Computed minimum direct gap, formation energy, volume per atom and density for a set of crystals that contain aluminium

For 6 crystals that contain aluminium, the minimum direct gap, formation energy, volume per atom and density were calculated with PBEsol, using VASP 6.6.1. The table collects the results.

| crystal | structure | minimum direct gap (eV) | formation energy (eV/atom) | volume per atom (Å³) | density (g/cm³) |
|---|---|---|---|---|---|
| ScAl3N4 | P3m1 | 3.0 | −1.5128 | 11.36 | 3.325 |
| LuAlN2 | P4/mmm | 0.9 | −1.4054 | 11.11 | 8.592 |
| Al6AsN5 | Cm | 1.1 | −1.1250 | 12.00 | 3.538 |
| MgAlInTe2S2 | C2 | 1.5 | −0.7203 | 28.26 | 4.075 |
| Al2In2SeS3 | Pm | 1.7 | −0.6408 | 22.17 | 4.295 |
| Al3Ga5C6 | Pm | 1.0 | 0.2777 | 11.93 | 4.987 |

The minimum direct gap ranges from 0.9 eV for LuAlN2 to 3.0 eV for ScAl3N4. In general, the density is lower where the minimum direct gap is larger, though not in every case. The tendency does not hold for Al2In2SeS3 and Al6AsN5. The minimum direct gap of Al2In2SeS3 is larger (1.7 eV against 1.1 eV), but its density is higher (4.295 g/cm³ against 3.538 g/cm³).